**Table of band gap and volume per atom for crystals that contain oxygen**

For 11 crystals that contain oxygen, we calculated the band gap and volume per atom with r2SCAN+D3(BJ)+SOC, running the unnamed code. Here is what came out. The mean atomic mass in the table follows from the formula alone, so no calculation was needed for it.

| crystal | structure | mean atomic mass (u) | band gap (eV) | volume per atom (Å³) |
|---|---|---|---|---|
| SiO2 | P4_2/mnm | 20.03 | 6.637 | 7.732 |
| GeO2 | P4_2/mnm | 34.88 | 2.606 | 9.240 |
| TiO2 | P4_2/mnm | 26.62 | 2.228 | 10.321 |
| ZrHfO4 | P-4m2 | 55.62 | 4.853 | 11.093 |
| ZnO | zinc blende | 40.69 | 1.113 | 11.679 |
| SnO2 | P4_2/mnm | 50.24 | 1.852 | 12.002 |
| HfO2 | P4_2/mnm | 70.16 | 4.544 | 12.477 |
| Ca2LaTaO6 | C2/m | 49.60 | 3.944 | 14.147 |
| CsOs2O6 | Fd-3m | 67.71 | 0.000 | 14.456 |
| Ba2LaTaO6 | C2/m | 69.05 | 4.130 | 16.040 |
| Bi2SO2 | Pnnm | 96.40 | 0.908 | 17.801 |

On the whole, the volume per atom follows the mean atomic mass upward, although some crystals may not fit the trend. A case that breaks the pattern is ZrHfO4 next to Ca2LaTaO6. Its mean atomic mass is higher, 55.62 u compared with 49.60 u, and still its volume per atom is smaller, 11.093 Å³ compared with 14.147 Å³. CsOs2O6 and HfO2 break the tendency too, since HfO2 reaches the higher mean atomic mass (70.16 u against 67.71 u) but ends up with the smaller volume per atom (12.477 Å³ against 14.456 Å³).